**Computed net spin moment per atom and band gap for crystals that contain vanadium**

Below are 10 crystals that contain vanadium with their net spin moment per atom and band gap. The values come from calculations with r2SCAN+rVV10, run in VASP. The structures were relaxed with r2SCAN before these calculations.

```
crystal             net moment per atom (μB)  band gap (eV)
CsVBr3 (P6_3/mmc)                       0.60            1.7
Cs2V2I3Br3 (P-6m2)                      0.60            1.6
VO2 (P4_2/mnm)                          0.33            0.0
V2IrRuO6 (R3)                           0.30            0.0
NbV2SnO8 (Immm)                         0.25            0.0
Cs2NaVCl6 (Fm-3m)                       0.20            0.0
Ti2TaVO8 (Cm)                           0.17            0.6
Sr2VO4 (I4/mmm)                         0.14            0.0
NaV2O5 (Pmmn)                           0.12            0.5
ZrTi2VO8 (Cm)                           0.08            0.9
```

In this table, the band gap does not clearly track the net spin moment per atom.